This table holds 14 crystals of space group R-3 that contain oxygen. Each row gives the density and minimum direct gap, calculated with r2SCAN in VASP.

\begin{tabular}{lrr}
\hline
crystal & density (g/cm³) & minimum direct gap (eV) \\
\hline
CrGeO3 & 4.5 & 0.8 \\
La2NiHgO6 & 8.0 & 1.3 \\
CdGeO3 & 6.8 & 2.4 \\
La2HfPbO6 & 7.8 & 2.9 \\
RbSn2As3O12 & 4.6 & 3.4 \\
Mg6TeSeO12 & 4.3 & 3.6 \\
La2O3 & 5.8 & 4.3 \\
NaNbO3 & 4.3 & 4.6 \\
ZnCdC2O6 & 4.7 & 4.7 \\
BaZrB2O6 & 4.3 & 4.8 \\
YScO3 & 4.6 & 5.1 \\
Na2MgC2O6 & 2.8 & 5.3 \\
KAlC2O6 & 2.7 & 5.7 \\
CaMgC2O6 & 2.9 & 6.2 \\
\hline
\end{tabular}

The minimum direct gap ranges from 0.8 eV for CrGeO3 to 6.2 eV for CaMgC2O6. The minimum direct gap and the density tend to move in opposite directions. A larger minimum direct gap usually goes with a lower density.

An exception is La2O3 against CrGeO3: La2O3 has the larger minimum direct gap of the two (4.3 eV against 0.8 eV), yet its density of 5.8 g/cm³ is higher than that of CrGeO3 (4.5 g/cm³). Group the crystals. Those that contain carbon (4 of them) average 5.5 eV in minimum direct gap. The remaining ones average 3.3 eV.